**Crystals of space group R3m that contain phosphorus and their calculated lattice parameter a, Young's modulus and longitudinal speed of sound**

The table below lists the lattice parameter a, Young's modulus and longitudinal speed of sound of 7 crystals of space group R3m that contain phosphorus, all calculated with SevenNet-l3i5 in SevenNet.

```
crystal	a (Å)	Young's modulus (GPa)	longitudinal speed of sound (km/s)
B5As4P	3.3646	164.1	6.7
Al2AsP	3.9655	92.7	6.4
Al4Sb2AsP	4.1623	66.7	5.0
In5As4P	4.3430	60.5	4.0
GaInSbP	4.2639	63.0	3.9
InTlP2	4.2464	71.3	3.8
Ga2In2Sb3P	4.4150	46.8	3.4
```

The highest longitudinal speed of sound in the table belongs to B5As4P (6.7 km/s), the lowest to Ga2In2Sb3P (3.4 km/s). On the whole, the longitudinal speed of sound is lower where the lattice parameter a is larger. In5As4P and InTlP2 show that the rule can fail. The lattice parameter a is larger for In5As4P (4.3430 Å) than for InTlP2 (4.2464 Å), whereas the longitudinal speed of sound is higher for In5As4P (4.0 km/s) than for InTlP2 (3.8 km/s). The mean longitudinal speed of sound is 3.8 km/s for the 4 crystals that contain indium and 6.0 km/s for all other crystals in the table.

A calculation of this kind does not establish that a crystal can be made, and some of the crystals considered here exist only on paper.